The following table contains the Young's modulus, elastic constant C11 and minimum optical phonon frequency of 9 crystals of space group R-3m. These values were obtained by calculation with PET-MAD-S 1.6, run in UPET.

```
crystal     Young's modulus (GPa)  C11 (GPa)  min. optical phonon at Γ (cm⁻¹)
PdPt4                       91.27      265.2                               30
Ca4Li2CdHg                  41.95       51.9                               48
Pb2NCl                      41.13       77.5                               50
Ti2Ta3V2C7                 391.30      442.2                               65
Li                          16.54       23.8                              112
AgHF2                        9.48       47.2                              114
Ta2SiC                     216.18      291.6                              125
V2SiC                      265.05      289.9                              169
Nb2SiC                     218.43      287.0                              178
```

On the whole, where the elastic constant C11 was higher, the Young's modulus was higher too. One exception was Pb2NCl, whose elastic constant C11 of 77.5 GPa was higher than the 51.9 GPa of Ca4Li2CdHg, while its Young's modulus, 41.13 GPa, was lower than that of Ca4Li2CdHg, 41.95 GPa.

The Young's modulus ranged from 9.48 GPa for AgHF2 to 391.30 GPa for Ti2Ta3V2C7. A mean Young's modulus of 272.74 GPa was found for the 4 crystals that contain carbon, against 40.07 GPa for the rest.